The following table collects calculated band gap, effective hole mass and effective electron mass for 8 crystals of three elements. We obtain them with r2SCAN+rVV10 in VASP 6.6.1. LDA provides the relaxed crystal structures that these calculations start from. The mean atomic mass in the table follows from the formula rather than from the calculations.

| crystal | band gap (eV) | hole mass (mₑ) | mean atomic mass (u) | electron mass (mₑ) |
|---|---|---|---|---|
| GaAlSb2 (Cm) | 0.660 | 0.173 | 85.1 | 0.12 |
| In3AsP2 (P6_3mc) | 0.859 | 0.167 | 80.2 | 0.07 |
| In4AsP3 (Amm2) | 0.940 | 0.153 | 78.4 | 0.07 |
| MgPbS2 (R3m) | 1.365 | 0.707 | 73.9 | 0.53 |
| Al4AsP3 (Amm2) | 1.562 | 0.331 | 34.5 | 0.30 |
| Al2CdTe4 (I-4) | 2.022 | 0.308 | 96.7 | 0.31 |
| MgGeN2 (Pna2_1) | 3.494 | 0.602 | 31.2 | 0.26 |
| GdScO3 (P3m1) | 3.979 | 0.972 | 50.0 | 1.01 |

The mean effective electron mass is 0.15 mₑ among the 3 crystals that contain phosphorus, compared with 0.45 mₑ among the others. When we move to crystals whose effective hole mass is larger, the effective electron mass mostly becomes larger too. The tendency does not hold for MgGeN2 and Al2CdTe4. Although MgGeN2 has a larger effective hole mass (0.602 mₑ against 0.308 mₑ), its effective electron mass is smaller than that of Al2CdTe4 (0.26 mₑ against 0.31 mₑ).